**The maximum gap near the Fermi level and substitution energy of point defects in crystals that contain tantalum**

The table below lists the maximum gap near the Fermi level and substitution energy of 11 point defects in crystals that contain tantalum, all calculated with PBEsol in VASP.

| crystal | crystal structure | defect | max. gap near the Fermi level (eV) | substitution energy (eV) |
|---|---|---|---|---|
| TaNbAl2N4O2 | P1 | Si-doped, cell of 30 atoms | 0.587 | 5.2 |
| TaNbO5 | P2/m | N-doped, cell of 28 atoms | 1.289 | 4.9 |
| LaScTa2O8 | Cm | P-doped, cell of 24 atoms | 1.419 | 6.1 |
| Ta2O5 | C2/m | N-doped, cell of 28 atoms | 1.725 | 4.9 |
| K2TaSbO6 | Fm-3m | Cl-doped, cell of 40 atoms | 1.748 | 4.7 |
| TaBO4 | I4_1/amd | Mo-doped, cell of 36 atoms | 1.759 | 4.2 |
| LiTaO3 | R3c | Se-doped, cell of 40 atoms | 1.820 | 5.6 |
| Na2Ta4O11 | R-3c | Ag-doped, cell of 34 atoms | 2.894 | 3.5 |
| Li2TaSbO6 | R3 | Hf-doped, cell of 40 atoms | 3.040 | 0.9 |
| Sr2TaAlO6 | C2/m | Si-doped, cell of 40 atoms | 3.515 | 2.8 |
| LaMg2TaO6 | R-3 | Y-doped, cell of 40 atoms | 4.190 | -0.5 |

The highest substitution energy in the table belongs to P-doped LaScTa2O8 (6.1 eV), the lowest to Y-doped LaMg2TaO6 (-0.5 eV). Crystals with a higher substitution energy tend to have a smaller maximum gap near the Fermi level, though the rule is not without exceptions. Se-doped LiTaO3 is an exception: its substitution energy is higher than that of N-doped TaNbO5 (5.6 eV against 4.9 eV), yet its maximum gap near the Fermi level is larger, 1.820 eV against 1.289 eV. All defects considered here are neutral. Their energies refer to exchange of atoms with the pure elements.